Calculated work function and density of states near the Fermi level are given for 14 films with (001) faces. The calculations used PBE and were run in CP2K. All calculations used geometries relaxed beforehand with PBEsol.

\begin{tabular}{lrrrr}
\hline
crystal & crystal structure & film & work function (eV) & DOS within 0.2 eV of the Fermi level (states/eV per atom) \\
\hline
GaAu(001) & Pnma & 6.3 Å & 4.052 & 0.33 \\
TaW2(001) & Fmmm & 6.7 Å & 4.956 & 0.87 \\
Zr2Ag(001) & I4/mmm & 6.0 Å & 3.822 & 1.69 \\
LuScS2(001) & – & 11 Å, Sc at the surface & 2.821 & 0.61 \\
PdSi(001) & Pnma & 18.3 Å & 4.508 & 0.33 \\
HfMoSi(001) & Pnma & 16.3 Å & 4.335 & 0.51 \\
TaB(001) & Cmcm & 6.3 Å & 3.646 & 0.36 \\
NbS2(001) & rutile & 9.9 Å & 4.869 & 0.42 \\
Rh(001) & fcc & 9.5 Å & 5.192 & 1.48 \\
TiSi2(001) & Fddd & 12.8 Å & 3.739 & 0.58 \\
ZrNb(001) & P2\_1/m & 22.6 Å & 3.444 & 1.36 \\
Ta2NbSi6(001) & C222 & 6.6 Å & 4.344 & 0.82 \\
Zr2HfN3(001) & Immm & 14.4 Å & 2.767 & 0.36 \\
WSi2(001) & I4/mmm & 11.7 Å & 4.560 & 0.49 \\
\hline
\end{tabular}

Averaged over the 3 crystals that contain zirconium, the density of states near the Fermi level is 1.14 states/eV per atom, against 0.62 states/eV per atom for the remaining crystals. No clear dependence of the density of states near the Fermi level on the work function can be read from the table.